## Nitrogen vacancies: maximum shift of a host atom, defect formation energy, outward shift of the neighbours and density of states near the Fermi level

The table below gives the maximum shift of a host atom, defect formation energy, outward shift of the neighbours and density of states near the Fermi level of 12 nitrogen vacancies. I calculated all values with r2SCAN in the unnamed code.

```
crystal   crystal structure                                               defect  max. shift of a host atom (Å)  defect formation energy (eV)  mean outward shift of neighbours (Å)  DOS within 0.4 eV of the Fermi level (states/eV per atom)
Nb4WCN4                P3m1            N vacancy (site 3 of 4), cell of 39 atoms                          0.055                          3.74                                 0.003                                                        0.3
Ta2W2CN3               Cmm2   N vacancy (next to 4 Ta and 2 W), cell of 31 atoms                          0.055                          3.80                                −0.001                                                        0.3
Hf2Ti3N5             I4/mmm  N vacancy (next to 1 Hf and 5 Ti), cell of 49 atoms                          0.095                          3.01                                 0.078                                                        0.4
Ti3AlN4                P3m1            N vacancy (site 3 of 4), cell of 31 atoms                          0.116                          4.69                                −0.025                                                        0.5
Ti2N               I4_1/amd                          N vacancy, cell of 29 atoms                          0.079                          4.83                                 0.020                                                        0.6
TaNb4N5               P-6m2            N vacancy (site 2 of 3), cell of 39 atoms                          0.025                          4.85                                 0.015                                                        0.2
NbMoN2                P-6m2                          N vacancy, cell of 47 atoms                          0.068                          0.41                                −0.058                                                        0.4
TaWN2                 P-6m2                          N vacancy, cell of 35 atoms                          0.046                          1.45                                −0.019                                                        0.3
TaW2N3                P-6m2   N vacancy (next to 3 Ta and 3 W), cell of 23 atoms                          0.064                          1.61                                −0.022                                                        0.4
ZrTiNbN3               Imm2            N vacancy (site 1 of 3), cell of 29 atoms                          0.062                          2.82                                 0.034                                                        0.4
Ti6CN5                 C2/m            N vacancy (site 3 of 3), cell of 23 atoms                          0.067                          3.14                                 0.062                                                        0.4
Nb3CN2                P-6m2                          N vacancy, cell of 23 atoms                          0.028                          4.04                                 0.027                                                        0.3
```

The defect formation energy does not follow the outward shift of the neighbours in any evident way here.

I treat the defects as neutral and give their energies for exchange of atoms with the pure elements.